Computed values of minimum direct gap and electron affinity for films with (0001) faces

Calculations with PW91 in VASP 6.6.1 were carried out for 9 films with (0001) faces. The table gives the resulting minimum direct gap and electron affinity. Prior to these calculations, all structures had been relaxed using PBEsol.

| crystal | crystal structure | film | minimum direct gap (eV) | electron affinity (eV) |
|---|---|---|---|---|
| SiO2(0001) | P3_221 | 9.1 Å | 3.8 | 4.68 |
| Si3N4(0001) | P6_3/m | 7.3 Å | 1.9 | 3.91 |
| Si(0001) | P6_3/mmc | 9.5 Å, H-capped | 1.5 | 3.81 |
| TiZnO3(0001) | R-3 | 4.6 Å | 3.1 | 3.31 |
| Sc2O3(0001) | P-3m1 | 5.5 Å | 4.0 | 3.15 |
| Ba9GaIn2N9(0001) | – | 8 Å, In at the surface | 0.8 | 2.40 |
| Ba3GaN3(0001) | – | 8 Å, Ga at the surface | 0.8 | 2.29 |
| Ba9Al2GaN9(0001) | – | 8 Å, Al at the surface | 0.8 | 2.25 |
| Ba9Sc2GaN9(0001) | – | 8 Å, Sc at the surface | 0.7 | 1.99 |

The electron affinity ranges from 1.99 eV for Ba9Sc2GaN9(0001) to 4.68 eV for SiO2(0001). On the whole, the electron affinity is larger where the minimum direct gap is larger, though the tendency is not strict. Sc2O3(0001) and Si3N4(0001) run against this tendency. Sc2O3(0001) has the larger minimum direct gap of the two (4.0 eV against 1.9 eV), yet its electron affinity is smaller (3.15 eV against 3.91 eV). Taking the 3 crystals that contain silicon as a group gives a mean electron affinity of 4.13 eV, compared with 2.56 eV for the rest of the table.